Below are calculated elastic constant C11, shear modulus and minimum direct gap for 15 crystals that contain chlorine. The method throughout is PBE, and the code is CP2K. The mean atomic mass is not a calculated result. It follows directly from the formula.

```
crystal                     C11 (GPa)  shear modulus (GPa)  minimum direct gap (eV)  mean atomic mass (u)
CsTlBrCl (P4mm)                    20                    5                     2.98                113.16
Tl3BrCl2 (P-6m2)                   20                    5                     2.20                127.32
ZnCl2 (I-42d)                      15                    6                     4.02                 45.43
In2ICl (P4/mmm)                    24                    6                     1.03                 98.00
KTlCl2 (P-3m1)                     24                    7                     3.67                 78.59
K2InAgCl6 (Fm-3m)                  44                    8                     0.92                 51.36
CsNaCl2 (R-3m)                     22                    8                     4.50                 56.70
Cs2AgAsCl6 (Fm-3m)                 36                   10                     2.29                 66.13
Ca2PbCl6 (P-3m1)                   51                   11                     4.13                 55.56
CsCaCl3 (cubic perovskite)         51                   14                     5.52                 55.87
LaSc2S4Cl (P4/mmm)                 91                   16                     0.61                 49.06
YCl3 (ReO3 type)                   97                   17                     4.30                 48.81
Li4PCl (R-3m)                      66                   18                     0.76                 15.70
Li5BrCl4 (R-3m)                    60                   21                     4.96                 25.64
La2AsClF2 (P4mm)                  121                   31                     0.21                 71.03
```

The shear modulus and the elastic constant C11 mostly rise together here, with a few crystals out of step. Take Li5BrCl4 (shear modulus 21 GPa, elastic constant C11 60 GPa) and LaSc2S4Cl (shear modulus 16 GPa, elastic constant C11 91 GPa). The first has the higher shear modulus, but its elastic constant C11 is lower, which goes against the trend. The elastic constant C11 ranges from 15 GPa for ZnCl2 up to 121 GPa for La2AsClF2.